## Band gaps of crystals that contain oxygen: calculated values

The table below lists the band gaps of 9 crystals that contain oxygen, as they were calculated with LDA in VASP. Relaxation of the crystal structures had been carried out earlier, with r2SCAN. The column with the mean atomic mass did not come from the calculations but from the formulas.

| crystal | structure | band gap (eV) | mean atomic mass (u) |
|---|---|---|---|
| Sr2ZrTiO6 | I4/m | 2.6 | 41 |
| TiO2 | I4_1/amd | 2.0 | 27 |
| In2CdSnO6 | P-6m2 | 0.0 | 56 |
| ZrO2 | C2/m | 4.3 | 41 |
| KScNb2O6 | I-42m | 0.0 | 37 |
| HfTi2VO8 | Pm | 0.0 | 38 |
| TiSiGe2O8 | Pmmn | 1.5 | 29 |
| Ca2SiO4 | Pnma | 4.0 | 25 |
| V2O3 | R-3c | 0.0 | 30 |

No clear relation between the band gap and the mean atomic mass appeared in this table.